For 20 crystals of space group Cm we collect here the minimum direct gap, effective electron mass and effective hole mass, obtained from calculations with LDA in CP2K. Before these calculations, all structures were relaxed with PBEsol. The mean atomic mass is not a result of the calculations. It follows directly from the chemical formula.

```
crystal      minimum direct gap (eV)  mean atomic mass (u)  electron mass (mₑ)  hole mass (mₑ)
LaY3O6                         4.113                    50               0.928             1.0
Al2GaN3                        3.403                    28               0.280             0.7
AlGaO3                         3.208                    29               0.316             3.7
LaSb3O8                        2.062                    53               1.483             2.2
B3PN2                          1.698                    15               0.475             0.7
Al2GaInP4                      1.558                    45               0.326             0.3
YSc2In3N6                      1.415                    51               0.200             0.6
Mg3CdO4                        1.389                    31               0.276             2.1
Mg3Zn5O8                       1.387                    33               0.218             0.7
Sc3AlGaN5                      1.368                    30               0.366             0.5
Y3AlGaN5                       1.299                    43               0.323             0.5
YSc2Al3N6                      1.204                    29               0.333             0.5
AlGa3In2N6                     1.069                    46               0.134             0.4
AlGa5As3P3                     0.884                    58               0.086             0.2
ScGa2In3P6                     0.822                    60               0.105             0.2
Al4Sb3As                       0.767                    69               0.111             0.2
MgZnCdO3                       0.721                    42               0.160             0.5
Al3In3As5P                     0.614                    69               0.052             0.1
Al2Ga3Sb4As                    0.372                    83               0.032             0.1
Ga5SbAs2P2                     0.338                    68               0.036             0.1
```

The effective electron mass spans a range from 0.032 mₑ for Al2Ga3Sb4As to 1.483 mₑ for LaSb3O8. There is a general tendency for the effective electron mass to be larger where the minimum direct gap is larger. The tendency breaks down for Al2GaN3 and Sc3AlGaN5: Al2GaN3 has the larger minimum direct gap of the two (3.403 eV against 1.368 eV), yet its effective electron mass (0.280 mₑ) is smaller than that of Sc3AlGaN5 (0.366 mₑ). If we separate out the 6 crystals that contain oxygen, their mean effective electron mass comes to 0.564 mₑ, while the rest average 0.204 mₑ.